## Calculated band gaps of crystals that contain gallium

The band gaps of 10 crystals that contain gallium were calculated with PBEsol by means of Quantum ESPRESSO 7.5. The values are reported in the table below. Unlike the other quantities, the mean atomic mass follows from the formula and is not a calculated result. With PBEsol, band gaps are usually obtained smaller than the measured values.

```
crystal      structure  mean atomic mass (u)  band gap (eV)
AlGa3P4            R3m                 45.01          1.440
GaBiO3            Imma                 65.34          1.231
GaHg3N           Pm-3m                137.10          0.000
Ga2SbP3           Imm2                 59.02          0.000
Sc2Al3Ga2N7         Cm                 29.17          2.032
GaTlP2             R3m                 84.01          0.000
AlGa5As2N4        P3m1                 48.46          0.000
GaSb3N4           P3m1                 61.38          0.424
Sc2AlGaS6           R3                 37.90          1.472
Ga2BAs3         Cmc2_1                 62.50          0.677
```

A tendency is seen for the mean atomic mass to decrease as the band gap increases: crystals with a larger band gap mostly show a lower mean atomic mass. Comparison of GaBiO3 with AlGa5As2N4 shows a departure from this pattern. The band gap of GaBiO3 is larger (1.231 eV compared with 0.000 eV), whereas its mean atomic mass is higher (65.34 u compared with 48.46 u). When the 4 crystals that contain aluminium are taken separately, their band gaps average 1.236 eV. The other crystals average 0.389 eV.